Properties of crystals that contain strontium: mean nearest-neighbour distance and density

This table gives calculated mean nearest-neighbour distance and density for 10 crystals that contain strontium. The calculations used SevenNet-l3i5 and were run in SevenNet.

```
crystal               mean nearest-neighbour distance (Å)  density (g/cm³)
Sr2HfO4 (Pbam)                                     2.2225              6.5
SrMg2As2 (P-3m1)                                   2.7998              3.7
Sr3Ca (Cu3Au type)                                 4.1693              2.5
Sr2ZrHfO6 (Pmma)                                   2.1823              6.3
SrScSi4 (I-4m2)                                    2.5875              3.3
Na2SrTa2Te7 (I4/mmm)                               2.8777              5.5
BaSrIN (R3m)                                       2.9310              5.0
Sr2TiRuO6 (P4/mmm)                                 2.1292              5.6
Sr2RhO4 (I4/mmm)                                   2.1387              5.7
Sr2PtTeO6 (C2/m)                                   2.0626              6.0
```

In most cases, a crystal with a higher density than another has the smaller mean nearest-neighbour distance of the two. Compared with Sr2TiRuO6, Sr2HfO4 has a higher density (6.5 g/cm³ versus 5.6 g/cm³) but a larger mean nearest-neighbour distance (2.2225 Å versus 2.1292 Å), contrary to the general pattern.

Such calculations leave open whether all the crystals listed can be made, and some exist only as theoretical structures.